# Point defects in crystals that contain potassium and their substitution energy, distance to the site's neighbours, change in volume per atom and gap between filled and empty levels

This table covers substitution energy, distance to the site's neighbours, change in volume per atom and gap between filled and empty levels for 9 point defects in crystals that contain potassium. The numbers come from calculations. They were run in VASP 6.6.1 with PBEsol.

```
crystal    crystal structure                                                               defect  substitution energy (eV)  mean distance to neighbours (Å)  change in volume (%)  gap between filled and empty levels (eV)
K3Au3Sb2                R-3m                                           Na-doped, cell of 32 atoms                      0.26                           3.5739                −0.956                                     0.837
KNaMg2As2               Pmm2  Si-doped, −1.5% biaxial strain in the (100) plane, cell of 24 atoms                      2.37                           2.7081                 0.196                                     0.000
KTaO3       cubic perovskite                                            N-doped, cell of 40 atoms                      5.30                           2.0151                 0.560                                     0.000
KPt2S3                  R-3m                                           Se-doped, cell of 24 atoms                      0.22                           2.4584                 0.827                                     1.132
KNbO3                    R3m                                           Mg-doped, cell of 35 atoms                      0.51                           2.7429                −1.220                                     0.000
KS                     P-62m                                            P-doped, cell of 36 atoms                      1.92                           2.1180                 0.745                                     0.000
KSb                   P2_1/c                                           Rb-doped, cell of 32 atoms                      0.03                           3.7830                 0.784                                     0.668
K2Sn2O3                I2_13                                           Ge-doped, cell of 28 atoms                     −0.08                           1.8838                −1.240                                     1.023
KBrO4                 I4_1/a                                           Rb-doped, cell of 24 atoms                      0.00                           2.9032                 2.623                                     3.138
```

A higher substitution energy mostly goes with a smaller gap between filled and empty levels. The link is not strict. Na-doped K3Au3Sb2 and Rb-doped KSb break this trend. Na-doped K3Au3Sb2 has the higher substitution energy of the two, 0.26 eV against 0.03 eV. Yet its gap between filled and empty levels is larger: 0.837 eV against 0.668 eV.